# Table of calculated mean nearest-neighbour distance and density for crystals of space group P-3m1

The mean nearest-neighbour distance and density reported here for 15 crystals of space group P-3m1 are calculated values. They were obtained with UPET, using PET-OMAD-S. The mean atomic mass is not a calculated quantity. It follows directly from the chemical formula.

```
crystal	mean nearest-neighbour distance (Å)	density (g/cm³)	mean atomic mass (u)
HgPb2SeS2	2.87	8.55	126.35
TaAl	2.80	10.20	103.97
ZnAl2	2.75	4.24	39.78
Ga3AsP2	2.54	5.56	57.67
Al3Ni2Ru	2.50	6.77	49.90
Pd3Si2	2.48	8.45	75.09
Y2InN3	2.39	6.76	55.78
Sc2C	2.26	3.21	33.97
TaMoN2	2.19	12.39	76.23
NbMoN2	2.18	8.83	54.22
LaIn2SbO6	2.18	6.38	58.63
CaZn2N2	2.15	5.48	39.77
Sr3ZrTi2O9	2.11	5.26	39.59
VMoN2	2.08	7.98	43.73
MgBe2N2	1.85	3.08	14.07
```

The densities and mean atomic masses in the table are broadly correlated: crystals with a higher density mostly show a higher mean atomic mass. One deviation from the trend is found when VMoN2 is compared with Ga3AsP2: with a higher density (7.98 g/cm³ against 5.56 g/cm³), VMoN2 nevertheless has a mean atomic mass that is lower (43.73 u against 57.67 u). The lower density of Ga3AsP2 compared with VMoN2, despite its heavier atoms, is explained by its larger volume per atom, 17.2 Å³ against 9.1 Å³. The density of HgPb2SeS2 is 8.55 g/cm³, close to the 8.45 g/cm³ of Pd3Si2, whereas the mean atomic mass is 126.35 u for HgPb2SeS2 and 75.09 u for Pd3Si2. When the crystals are divided according to whether they contain molybdenum, the mean density is 9.73 g/cm³ for the 3 that do and 6.16 g/cm³ for those that do not. Descending the group in the series VMoN2 7.98 g/cm³, NbMoN2 8.83 g/cm³, TaMoN2 12.39 g/cm³ leads to a higher density at every step.